We calculate band gaps for 11 crystals that contain oxygen with PBE, running Quantum ESPRESSO 7.5, and list the results below. Before these calculations, another method, PBEsol, relaxes the crystal structures. The mean atomic mass is not a calculated result. It follows directly from the formula. With PBE, calculated band gaps usually fall below measured values.

| crystal | structure | band gap (eV) | mean atomic mass (u) |
|---|---|---|---|
| Hf3SnO8 | Fmm2 | 3.763 | 65.18 |
| La3YAl4O12 | Im-3m | 3.369 | 40.28 |
| Sr2TiSnO6 | Fm-3m | 3.264 | 43.78 |
| PbBiClO2 | Cmcm | 2.039 | 96.73 |
| HfTiO4 | Pmmm | 1.945 | 48.39 |
| NaLaSn2O6 | P4/mmm | 1.706 | 49.53 |
| Na7AgO4 | R-3m | 0.988 | 27.73 |
| Li5In3O4 | Pm | 0.205 | 36.93 |
| TaRuPb2O6 | Pmm2 | 0.000 | 79.24 |
| RuPbO3 | cubic perovskite | 0.000 | 71.25 |
| IrO2 | rutile | 0.000 | 74.74 |

We split the table: 3 crystals contain tin and average 2.911 eV for the band gap, the remaining ones 1.068 eV. The mean atomic mass and the band gap vary here without any clear connection.